**Computed basal-plane phonon-limited resistivity at 300 K, c-axis Drude plasma energy and mean nearest-neighbour distance, crystals that contain aluminium**

The table lists the basal-plane phonon-limited resistivity at 300 K, c-axis Drude plasma energy and mean nearest-neighbour distance of 6 crystals that contain aluminium, calculated with PBEsol in the unnamed code.

| crystal | structure | basal-plane phonon-limited resistivity at 300 K (μΩ cm) | c-axis Drude plasma energy (eV) | mean nearest-neighbour distance (Å) |
|---|---|---|---|---|
| Al4Cu | I4/m | 5.4 | 10.538 | 2.726 |
| Al3Ag | P-3m1 | 5.6 | 9.700 | 2.820 |
| AlInSbN | R3m | 37.1 | 2.212 | 2.154 |
| Al2CuRu | P4/mmm | 8.7 | 5.027 | 2.561 |
| Al3NiPtRh | P4mm | 13.4 | 5.385 | 2.541 |
| AlRu5 | P-62m | 53.7 | 4.252 | 2.650 |

Of all entries, Al3Ag has the largest mean nearest-neighbour distance (2.820 Å). The smallest belongs to AlInSbN (2.154 Å). Most crystals with a higher c-axis Drude plasma energy also show a larger mean nearest-neighbour distance. The tendency does not hold for Al3NiPtRh and AlRu5. Although Al3NiPtRh has the higher c-axis Drude plasma energy, 5.385 eV against 4.252 eV, its mean nearest-neighbour distance of 2.541 Å is smaller than the 2.650 Å of AlRu5.